The table summarizes the surface energy and ionisation energy computed for 9 films that contain platinum, using the PBE method as implemented in GPAW.

```
crystal            crystal structure    film  surface energy (J/m²)  ionisation energy (eV)
Cs2PtI3Cl3(11-20)                R3m   4.0 Å                   0.08                     5.9
ZnPtAs2(11-20)                   R3m   4.1 Å                   0.26                     4.9
PtSnSe4(110)                    Imma   5.4 Å                   0.38                     5.3
Pt2TeSe2S(010)                    Cm   3.8 Å                   0.42                     4.8
Na2PtC2(11-20)                 P-3m1   6.8 Å                   0.43                     3.7
PdPtS2(100)                     P2/m  21.4 Å                   0.55                     5.4
YPtBi(110)              half-Heusler   4.8 Å                   0.93                     3.5
Y2Pt2BiSb(11-20)                 R3m   4.7 Å                   0.99                     3.5
TiPtGe(110)             half-Heusler  10.6 Å                   1.90                     4.3
```

The upper end of the surface energy range is occupied by TiPtGe(110) (1.90 J/m²) and the lower end by Cs2PtI3Cl3(11-20) (0.08 J/m²). In most cases, the surface energy is lower where the ionisation energy is higher. One counterexample is found in PdPtS2(100), whose ionisation energy is higher than that of ZnPtAs2(11-20) (5.4 eV against 4.9 eV) while its surface energy is higher (0.55 J/m² against 0.26 J/m²).